Computed ionisation energy, surface energy and band gap for films that contain silicon

For 11 films that contain silicon, the table gives the ionisation energy, surface energy and band gap, all calculated in VASP at the r2SCAN level.

```
crystal           crystal structure    film  ionisation energy (eV)  surface energy (J/m²)  band gap (eV)
ZrSiC2(11-20)                   R3m   8.2 Å                   3.699                    1.4            0.9
SiC(100)                       C2/m  19.9 Å                   4.212                    1.4            0.7
Si2Ge2SnC(11-20)               P3m1   7.6 Å                   4.838                    1.2            0.2
Si2SnN4(010)                 P2_1/m   7.6 Å                   5.766                    2.1            0.3
BeSiAs2(110)                  I-42d   3.8 Å                   5.853                    0.8            1.5
SiGeSnN4(010)                P2_1/m   4.7 Å                   5.985                    2.2            0.3
CdAg2SiS4(100)                I-42m  13.8 Å                   6.243                    0.7            1.1
Ge2SiN4(010)                 P2_1/m   6.0 Å                   6.400                    2.4            1.8
SiO2(010)                        Cc   8.7 Å                   6.706                    2.0            2.4
ThSiO4(110)                I4_1/amd   7.6 Å                   7.257                    1.3            4.6
SnSiO4(010)                    Cmmm  16.1 Å                   7.420                    1.5            2.2
```

There is a general tendency here: the ionisation energy is mostly higher where the band gap is larger. Compare ZrSiC2(11-20) with Si2SnN4(010). Although the band gap of ZrSiC2(11-20) is larger (0.9 eV against 0.3 eV), its ionisation energy is lower, at 3.699 eV against 5.766 eV.

For the 3 crystals that contain carbon, the mean ionisation energy comes to 4.250 eV. The remaining crystals average 6.454 eV. The ionisation energy ranges from 3.699 eV for ZrSiC2(11-20) up to 7.420 eV for SnSiO4(010).